We calculated the degree of spin polarisation near the Fermi level, net spin moment per atom, density of states near the Fermi level and Fermi velocity for 9 elemental crystals and collected the results in the table below. The method was PBEsol, and the program was Elk. The structures used here came from an earlier relaxation with PBE.

| crystal | degree of spin polarisation (%) | net moment per atom (μB) | DOS within 0.2 eV of the Fermi level (states/eV per atom) | mean Fermi velocity (×10⁵ m/s) |
|---|---|---|---|---|
| Ir (bcc) | 14 | 0.481 | 1.9 | 3.66 |
| Mn (bcc) | 46 | 0.755 | 2.1 | 2.67 |
| Fe (bcc) | 47 | 2.159 | 1.0 | 3.99 |
| Co (hcp) | 64 | 1.610 | 0.9 | 3.33 |
| Ni (bcc) | 69 | 0.568 | 1.8 | 2.48 |
| Co (fcc) | 73 | 1.626 | 1.2 | 3.69 |
| Co (bcc) | 80 | 1.730 | 1.5 | 3.14 |
| Nd (bcc) | 84 | 4.179 | 8.2 | 1.02 |
| Sm (hcp) | 85 | 6.675 | 8.1 | 0.62 |

Looking down the degree of spin polarisation near the Fermi level column, we found the largest value for Sm (85 %) and the smallest for Ir (14 %). Next we compared the net spin moment per atom with the degree of spin polarisation near the Fermi level. Crystals with a larger net spin moment per atom mostly had a higher degree of spin polarisation near the Fermi level as well, though not in every case. The trend breaks for Fe and Ni. Although the net spin moment per atom of Fe is larger (2.159 μB, compared with 0.568 μB for Ni), the degree of spin polarisation near the Fermi level of Fe is lower (47 %, compared with 69 %).